## Crystals that contain arsenic compared by elastic constant C44 and mean nearest-neighbour distance

Below are the elastic constant C44 and mean nearest-neighbour distance of 16 crystals that contain arsenic. The values are results of MACE-MPA-0 calculations carried out with MACE.

| crystal | structure | C44 (GPa) | mean nearest-neighbour distance (Å) |
|---|---|---|---|
| Lu2BiAs | R-3m | 52 | 2.925 |
| In2AsP | R-3m | 37 | 2.791 |
| ZrZn4Sb2As2 | P4/mmm | 17 | 2.693 |
| In4SbAsP2 | R3m | 18 | 2.627 |
| Ta2AsP | P-6m2 | 150 | 2.551 |
| Al2Ga3Bi2As3 | R3m | 18 | 2.551 |
| VMnAs2 | P-3m1 | 119 | 2.501 |
| LiGa3As2Se2 | P-4m2 | 28 | 2.486 |
| Li16Ta2As8O | R-3 | 22 | 2.415 |
| Al2InAsP2 | P3m1 | 26 | 2.415 |
| Ga5As2P3 | R3m | 36 | 2.409 |
| Be2GeSnAs4 | I-4 | 45 | 2.344 |
| Ga3AsPN | P3m1 | 35 | 2.206 |
| Ba2TaAsO6 | P4/mmm | 62 | 2.191 |
| AlSbAsN | P3m1 | 17 | 2.164 |
| CaBiAsO6 | P312 | 39 | 1.968 |

- Lu2BiAs has the largest mean nearest-neighbour distance (2.925 Å) and CaBiAsO6 the smallest (1.968 Å).
- No clear relation between the mean nearest-neighbour distance and the elastic constant C44 can be seen in this table.
- VMnAs2 and LiGa3As2Se2 have nearly the same mean nearest-neighbour distance (2.501 Å and 2.486 Å) but clearly different elastic constants C44 (119 GPa and 28 GPa).